# Antimony-doped crystals that contain sulfur, calculated maximum atomic spin moment, change in volume per atom, distance to the site's neighbours and substitution energy

For 11 antimony-doped crystals that contain sulfur, the maximum atomic spin moment, change in volume per atom, distance to the site's neighbours and substitution energy were calculated with PBEsol. The calculations were run in the unnamed plane-wave code, and the results are collected in the table.

```json
[
  {"crystal": "Ga2TeS2", "crystal structure": "I4_1md", "defect": "Sb-doped, cell of 40 atoms", "max. spin moment of an atom (μB)": 0.35, "change in volume (%)": -0.2, "mean distance to neighbours (Å)": 2.62, "substitution energy (eV)": 1.259},
  {"crystal": "Al4SeC2S", "crystal structure": "I-4", "defect": "Sb-doped, cell of 64 atoms", "max. spin moment of an atom (μB)": 0.22, "change in volume (%)": 0.9, "mean distance to neighbours (Å)": 2.58, "substitution energy (eV)": 3.548},
  {"crystal": "Mg2Zn3S5", "crystal structure": "R3m", "defect": "Sb-doped, cell of 40 atoms", "max. spin moment of an atom (μB)": 0.20, "change in volume (%)": 1.5, "mean distance to neighbours (Å)": 2.69, "substitution energy (eV)": 4.593},
  {"crystal": "Mg2CdSeS2", "crystal structure": "Cmc2_1", "defect": "Sb-doped, cell of 36 atoms", "max. spin moment of an atom (μB)": 0.30, "change in volume (%)": 1.5, "mean distance to neighbours (Å)": 2.77, "substitution energy (eV)": 3.990},
  {"crystal": "Ga2S3", "crystal structure": "Cc", "defect": "Sb-doped, cell of 40 atoms", "max. spin moment of an atom (μB)": 0.25, "change in volume (%)": 1.8, "mean distance to neighbours (Å)": 2.60, "substitution energy (eV)": 2.300},
  {"crystal": "In2S3", "crystal structure": "R-3c", "defect": "Sb-doped, cell of 40 atoms", "max. spin moment of an atom (μB)": 0.28, "change in volume (%)": 2.2, "mean distance to neighbours (Å)": 2.84, "substitution energy (eV)": 2.555},
  {"crystal": "BeCd3S4", "crystal structure": "P-43m", "defect": "Sb-doped, cell of 32 atoms", "max. spin moment of an atom (μB)": 0.18, "change in volume (%)": 2.3, "mean distance to neighbours (Å)": 2.40, "substitution energy (eV)": 2.972},
  {"crystal": "CdAg2SiS4", "crystal structure": "Pmn2_1", "defect": "Sb-doped, cell of 32 atoms", "max. spin moment of an atom (μB)": 0.16, "change in volume (%)": 3.0, "mean distance to neighbours (Å)": 2.50, "substitution energy (eV)": 2.499},
  {"crystal": "ZnCu2SiS4", "crystal structure": "Pmn2_1", "defect": "Sb-doped, cell of 32 atoms", "max. spin moment of an atom (μB)": 0.12, "change in volume (%)": 3.3, "mean distance to neighbours (Å)": 2.51, "substitution energy (eV)": 2.506},
  {"crystal": "MgCu2SiS4", "crystal structure": "Pmn2_1", "defect": "Sb-doped, cell of 32 atoms", "max. spin moment of an atom (μB)": 0.14, "change in volume (%)": 3.3, "mean distance to neighbours (Å)": 2.51, "substitution energy (eV)": 2.585},
  {"crystal": "CdCu2SiS4", "crystal structure": "Pmn2_1", "defect": "Sb-doped, cell of 32 atoms", "max. spin moment of an atom (μB)": 0.13, "change in volume (%)": 3.4, "mean distance to neighbours (Å)": 2.51, "substitution energy (eV)": 2.519}
]
```

Among the listed crystals, the maximum atomic spin moment is largest for Sb-doped Ga2TeS2, at 0.35 μB, and smallest for Sb-doped ZnCu2SiS4, at 0.12 μB. A tendency can be seen for the maximum atomic spin moment to be smaller in crystals whose change in volume per atom is larger. This does not hold for every pair. Sb-doped In2S3 has a larger change in volume per atom than Sb-doped Mg2Zn3S5 (2.2 % against 1.5 %), but a larger maximum atomic spin moment (0.28 μB against 0.20 μB). Averaged over the 4 crystals that contain silicon, the maximum atomic spin moment is 0.14 μB. For the remaining crystals, the average is 0.25 μB. All defects are taken as neutral. Their energies are given for atoms exchanged with the pure elements.